The table lists distance to the site's neighbours and change in volume per atom for 15 point defects in crystals that contain indium. All values were calculated with PBEsol in VASP.

| crystal | crystal structure | defect | mean distance to neighbours (Å) | change in volume (%) |
|---|---|---|---|---|
| In4CuAg | I422 | Ni-doped, cell of 24 atoms | 2.80 | -0.880 |
| YScInN3 | P-3m1 | O-doped, cell of 36 atoms | 2.37 | -0.114 |
| AlInP2 | P-4m2 | 25% Sn | 2.58 | 0.744 |
| Ti3InC | Pm-3m | 16.7% Ta | 2.16 | 1.170 |
| In7Pt3 | Im-3m | Ag-doped, cell of 40 atoms | 2.83 | -0.434 |
| In4PN3 | Pmm2 | 25% Hg | 2.31 | 2.580 |
| GaInN2 | R3m | Sn-doped, cell of 28 atoms | 2.07 | 0.567 |
| Ga3In3As5P | Pmm2 | Cd-doped, cell of 24 atoms | 2.56 | -0.677 |
| InAgSe2 | R-3m | 14.3% Zn | 2.68 | -1.706 |
| In2O3 | R-3c | 8.33% N | 2.22 | 0.859 |
| Ga2In2AsP3 | Pmm2 | 16.7% Ge | 2.51 | 1.375 |
| GaIn3N4 | P-43m | Zn-doped, cell of 32 atoms | 2.04 | 0.369 |
| GaInO3 | C2/m | 8.33% F | 1.95 | 2.748 |
| AlIn5N6 | P-4m2 | 8.33% C | 2.10 | 1.094 |
| In2Ag9Au | P4/mmm | Al-doped, cell of 24 atoms | 2.86 | -1.424 |

The distance to the site's neighbours ranges from 1.95 Å for GaInO3 with 8.33% F to 2.86 Å for Al-doped In2Ag9Au. Where the change in volume per atom is larger, the distance to the site's neighbours is usually smaller. Against this trend, the distance to the site's neighbours of Ga2In2AsP3 with 16.7% Ge (2.51 Å) is larger than that of Zn-doped GaIn3N4 (2.04 Å), even though the change in volume per atom of Ga2In2AsP3 with 16.7% Ge (1.375 %) is larger than that of Zn-doped GaIn3N4 (0.369 %). The tendency is also broken by In4PN3 with 25% Hg and Sn-doped GaInN2. The change in volume per atom of In4PN3 with 25% Hg is larger than that of Sn-doped GaInN2 (2.580 % compared with 0.567 %), yet In4PN3 with 25% Hg shows a larger distance to the site's neighbours (2.31 Å compared with 2.07 Å). The mean distance to the site's neighbours is 2.78 Å for the 3 crystals that contain silver and 2.31 Å for all others.